**Calculated minimum direct gaps for crystals that contain oxygen**

The values below were calculated, not measured. They cover minimum direct gaps for 17 crystals that contain oxygen and were obtained with r2SCANh in VASP 6.6.1. Before these calculations, the structures had been relaxed with PBE. Mean atomic masses were taken from the formulas and were not a result of the calculations.

```
crystal                    minimum direct gap (eV)  mean atomic mass (u)
HfSn3O8 (C2/m)                                3.28                 55.22
In3BiO6 (R3)                                  3.37                 64.94
Sr4As2O (I4/mmm)                              2.13                 73.76
PbTiO3 (P4mm)                                 3.93                 60.61
SrTiO3 (cubic perovskite)                     3.31                 36.70
Sr2ZrTiO6 (I4/m)                              3.91                 41.03
LuYO3 (R32)                                   5.74                 62.37
ZrO2 (Pca2_1)                                 5.38                 41.07
HfSiO4 (Cmmm)                                 3.30                 45.10
TiSnPb2O6 (P4/mmm)                            2.90                 67.70
TiO2 (I4_1/amd)                               3.67                 26.62
HfSiO4 (P6_3mc)                               6.15                 45.10
TiO2 (Pnma)                                   4.49                 26.62
NbBiO5 (Cc)                                   1.63                 54.55
TiSiO4 (P-42_1m)                              2.95                 23.32
HfO2 (Pca2_1)                                 6.00                 70.16
TiSiO4 (Cmmm)                                 2.33                 23.32
```

No clear relation between mean atomic mass and minimum direct gap was found in this table. Of the crystals listed, HfSiO4 (P6_3mc) had the largest minimum direct gap, 6.15 eV, and NbBiO5 the smallest minimum direct gap, 1.63 eV.